Computed minimum direct gap and effective electron mass for a set of crystals of three elements

The table below collects the calculated minimum direct gap and effective electron mass of 8 crystals of three elements, obtained with mBJ in VASP. All structures had first been relaxed with HSE06. The mean atomic mass in the table is not a result of the calculations but follows from the formula.

| crystal | structure | mean atomic mass (u) | minimum direct gap (eV) | electron mass (mₑ) |
|---|---|---|---|---|
| Cd6SeS5 | P-62m | 76 | 1.899 | 0.2 |
| BaSiO3 | cubic perovskite | 43 | 2.855 | 0.3 |
| SiGe5N8 | Pm | 36 | 3.807 | 0.3 |
| Mg5HgO6 | P-6m2 | 35 | 0.896 | 0.3 |
| CaSi2O5 | C2/c | 22 | 7.104 | 0.5 |
| Ca6SeS5 | P-62m | 40 | 3.644 | 0.6 |
| SiC2N4 | Pn-3m | 15 | 5.876 | 1.4 |
| LiScO2 | R-3m | 21 | 6.223 | 1.7 |

In general, a larger effective electron mass goes together with a larger minimum direct gap, though not in every case. For SiC2N4, the effective electron mass of 1.4 mₑ exceeds the 0.5 mₑ of CaSi2O5, yet its minimum direct gap is smaller, 5.876 eV against 7.104 eV, contrary to the trend. Of the crystals listed, CaSi2O5 has the largest minimum direct gap, 7.104 eV, and Mg5HgO6 the smallest, 0.896 eV.